The table listed the formation energies of 8 crystals of four elements, calculated with PBEsol in SIESTA. The mean atomic mass came from the formula alone and needed no calculation.

| crystal | formation energy (eV/atom) | mean atomic mass (u) |
|---|---|---|
| Ti4FeCoO8 (F-43m) | -2.5598 | 31.0 |
| Hf4Ti2C3N3 (Pm) | -1.6203 | 74.0 |
| BaSnSeO2 (P4/mmm) | -1.5363 | 73.4 |
| Hf2CoPt2Si4 (Imm2) | -0.4979 | 102.0 |
| GaAgSiSe4 (I-4) | -0.4128 | 74.5 |
| GeSnTeSe (Pmm2) | -0.2389 | 99.5 |
| Pt3Sn2IN (R3m) | 0.0077 | 137.7 |
| GaIn3Sb2N2 (Pm) | 0.0190 | 85.7 |

The crystals with the higher mean atomic mass generally also had the higher formation energy. Compared with GaIn3Sb2N2, Hf2CoPt2Si4 had a higher mean atomic mass, 102.0 u against 85.7 u, but a lower formation energy, -0.4979 eV/atom against 0.0190 eV/atom, contrary to the tendency. The highest formation energy was calculated for GaIn3Sb2N2, at 0.0190 eV/atom, and the lowest formation energy for Ti4FeCoO8, at -2.5598 eV/atom. With a mean atomic mass of 74.0 u, Hf4Ti2C3N3 was close to GaAgSiSe4 (74.5 u), but its formation energy of -1.6203 eV/atom differed clearly from the -0.4128 eV/atom of GaAgSiSe4.